We calculated the outward shift of the neighbours and defect formation energy of 7 point defects in crystals that contain nickel with PBEsol in VASP and give the results in the table.

```
crystal   crystal structure                                                             defect  mean outward shift of neighbours (Å)  defect formation energy (eV)
CoNiSi4                R-3m                                Ni-on-Co antisite, cell of 24 atoms                                  0.03                         0.482
ZrNi2           cubic Laves                                Ni-on-Zr antisite, cell of 24 atoms                                 −0.05                        −1.680
Ta3Ni2Si              Fd-3m                                       Si vacancy, cell of 23 atoms                                 −0.04                         4.061
YAlNi                 P-62m                  Al-on-Ni antisite (9-fold site), cell of 27 atoms                                  0.07                         0.442
NiCu7                 Fm-3m                       Cu vacancy (next to 12 Cu), cell of 31 atoms                                 −0.03                         1.214
FeNiPd2                P2/m  Ni-on-Pd antisite (next to 2 Fe, 4 Ni and 6 Pd), cell of 32 atoms                                 −0.04                         0.099
LuNiP          half-Heusler                                       Lu vacancy, cell of 23 atoms                                 −0.93                         1.375
```

Of the crystals in the table, the Si vacancy in Ta3Ni2Si has the highest defect formation energy, 4.061 eV, and the Ni-on-Zr antisite in ZrNi2 the lowest, −1.680 eV. In this table the defect formation energy and the outward shift of the neighbours show no clear relation.

Defect energies are given for neutral defects, with atoms exchanged with the pure elements.